**Computed elastic constant C12, electron–phonon coupling constant and density of states near the Fermi level for a set of crystals of space group P-62m**

The following table summarises calculated elastic constant C12, electron–phonon coupling constant and density of states near the Fermi level for 8 crystals of space group P-62m, obtained with PBEsol in the unnamed plane-wave code.

| crystal | C12 (GPa) | electron–phonon coupling λ | DOS within 0.2 eV of the Fermi level (states/eV per atom) |
|---|---|---|---|
| Pd5Mo | 184.6 | 0.4 | 0.98 |
| Rh5Mo | 199.9 | 0.4 | 1.12 |
| Cu2Si | 138.3 | 0.3 | 0.21 |
| NbMoSi | 164.3 | 0.3 | 0.39 |
| Zr3Ti3SiGe2 | 74.9 | 0.2 | 0.62 |
| ZrTiGe | 77.0 | 0.2 | 0.63 |
| HfTiSi | 80.4 | 0.2 | 0.52 |
| Sc3Al3Ga2Pt | 52.2 | 0.2 | 0.26 |

Among all entries, the highest elastic constant C12 is found for Rh5Mo and the lowest elastic constant C12 for Sc3Al3Ga2Pt, with values of 199.9 GPa and 52.2 GPa respectively. Sorting the crystals by elastic constant C12 reveals a general tendency for the electron–phonon coupling constant to be larger where the elastic constant C12 is higher. The 3 crystals that contain molybdenum have a mean elastic constant C12 of 182.9 GPa, while the mean for the remaining crystals is 84.6 GPa.